**Computed bulk modulus and Poisson's ratio of crystals of two elements**

This file holds bulk modulus and Poisson's ratio for 9 crystals of two elements. The values come from MACE-MPA-0 calculations run in MACE.

```
crystal             bulk modulus (GPa)  Poisson's ratio
WB2 (P6_3/mmc)                   326.9             0.26
CoRh (P3m1)                      228.0             0.28
FeCo7 (Cmm2)                     181.2             0.32
MnRh (CsCl type)                 192.1             0.32
InSb (rock salt)                  46.0             0.33
Ta8C5 (R-3m)                     274.9             0.33
FeCu7 (Fm-3m)                    132.6             0.35
Al3Cu (Cu3Au type)                90.9             0.39
Hg3P2 (Ia-3)                      34.7             0.40
```

Among these crystals, the Poisson's ratio of Hg3P2 is highest, at 0.40. The Poisson's ratio of WB2 is lowest, at 0.26. As a rule of thumb, a higher Poisson's ratio comes with a lower bulk modulus in this table. Some crystals do not follow it. One exception is Ta8C5. It has a higher Poisson's ratio than FeCo7 (0.33 against 0.32), but its bulk modulus is higher (274.9 GPa against 181.2 GPa).